The density and mean nearest-neighbour distance of crystals that contain cobalt

The table collects calculated density and mean nearest-neighbour distance for 16 crystals that contain cobalt. The method was PBE, and the program VASP 6.6.1.

| crystal | density (g/cm³) | mean nearest-neighbour distance (Å) |
|---|---|---|
| MnFe5Co4 (P4/mmm) | 8.27 | 2.455 |
| CoNi2SiGe5 (Imm2) | 6.89 | 2.425 |
| CoAsO3 (P4mm) | 5.56 | 1.898 |
| Co3NiSi8 (C2/m) | 4.94 | 2.313 |
| Co2Mo (P6_3/mmc) | 9.91 | 2.444 |
| TiNbVCo9 (P4mm) | 8.77 | 2.493 |
| CoCuP4 (P-1) | 4.65 | 2.219 |
| Fe3Co2Ni (P4/mmm) | 8.28 | 2.457 |
| Li4MnCo3O8 (R-3m) | 4.83 | 1.986 |
| CoGe (CsCl type) | 8.69 | 2.537 |
| CoNiRuSi6 (I4mm) | 5.20 | 2.343 |
| In3Co2Ni (P-3m1) | 9.28 | 2.714 |
| CoPd (Imma) | 10.31 | 2.650 |
| Ti2Co5NiMo2 (P4/mmm) | 8.29 | 2.531 |
| LuCo2SiGe (I4mm) | 8.83 | 2.416 |
| TiTaCo6 (P-6m2) | 10.29 | 2.474 |

By and large, mean nearest-neighbour distance and density rise together in this table, with a larger mean nearest-neighbour distance usually meaning a higher density. Not every pair fits, however. For Ti2Co5NiMo2 and Co2Mo the mean nearest-neighbour distance is 2.531 Å and 2.444 Å, and the density is 8.29 g/cm³ and 9.91 g/cm³, so the larger mean nearest-neighbour distance here goes with the lower density. Fe3Co2Ni and LuCo2SiGe also run against the tendency. Although the mean nearest-neighbour distance of Fe3Co2Ni is larger (2.457 Å, compared with 2.416 Å for LuCo2SiGe), its density is lower, at 8.28 g/cm³ as opposed to 8.83 g/cm³. A similar mean nearest-neighbour distance does not mean a similar density. For CoNi2SiGe5 the values are 2.425 Å and 6.89 g/cm³, for Co2Mo they are 2.444 Å and 9.91 g/cm³. Looking down the column for mean nearest-neighbour distance, we find the largest value for In3Co2Ni (2.714 Å) and the smallest for CoAsO3 (1.898 Å).